Using UPET 0.3.1 with PET-OMat-S, the shear modulus, lattice parameter a, maximum zone-centre phonon frequency without LO shift and minimum optical phonon frequency were calculated for 9 crystals of space group Im-3, and the table below gives the values.

```
crystal    shear modulus (GPa)  a (Å)  max. phonon at Γ, no LO shift (cm⁻¹)  min. optical phonon at Γ (cm⁻¹)
TaAl12                    35.1   7.67                                335.81                            118.5
NbAl12                    35.8   7.67                                316.16                            125.0
Ga12Mo                     9.1   7.71                                195.87                             24.9
NbGa12                    16.4   7.76                                188.70                             51.9
LuFe4P12                 116.5   7.77                                403.65                             42.2
TiGa12                    11.0   7.77                                202.84                             46.1
NaCo4Sb12                 49.0   9.17                                240.11                             69.4
NaNi4Sb12                 29.6   9.29                                200.47                             47.8
CaCu4Sb12                 14.6   9.54                                165.18                            -52.0
```

A tendency can be seen for the maximum zone-centre phonon frequency without LO shift to be higher in crystals whose shear modulus is higher. Compared with TiGa12, NbGa12 has the higher shear modulus (16.4 GPa against 11.0 GPa). Even so, its maximum zone-centre phonon frequency without LO shift is lower: 188.70 cm⁻¹ against 202.84 cm⁻¹. Likewise, NaCo4Sb12 has a higher shear modulus than TaAl12 (49.0 GPa versus 35.1 GPa), while its maximum zone-centre phonon frequency without LO shift is lower, with 240.11 cm⁻¹ for NaCo4Sb12 against 335.81 cm⁻¹ for TaAl12. The phonon frequencies are tabulated with imaginary values given as negative numbers, so a negative entry signals that the structure is not stable in this form.